This table gives calculated values of the Young's modulus and bulk modulus for 11 crystals of space group Pmn2_1. The calculations used MACE-MPA-0+D3(BJ) and were carried out in MACE.

| crystal | Young's modulus (GPa) | bulk modulus (GPa) |
|---|---|---|
| InAlN2 | 185.0 | 147.0 |
| LiGaS2 | 55.1 | 52.1 |
| CdBi2O6 | 120.6 | 95.0 |
| VAsO5 | 72.4 | 54.5 |
| GaAlN2 | 269.9 | 181.9 |
| ScAlN2 | 186.3 | 157.4 |
| WMoTeS3 | 80.2 | 52.9 |
| MgZnO2 | 116.2 | 133.7 |
| HfSiO4 | 323.4 | 237.2 |
| HfGeO4 | 263.7 | 205.0 |
| GaAlP2 | 108.9 | 92.5 |

The Young's modulus ranges from 55.1 GPa for LiGaS2 to 323.4 GPa for HfSiO4. The table shows a tendency for the Young's modulus to increase along with the bulk modulus, such that crystals with a higher bulk modulus mostly have a higher Young's modulus. VAsO5 and WMoTeS3 do not follow the tendency. The bulk modulus is 54.5 GPa for VAsO5 and 52.9 GPa for WMoTeS3, so higher for VAsO5, while the Young's modulus of VAsO5 (72.4 GPa) is lower than that of WMoTeS3 (80.2 GPa).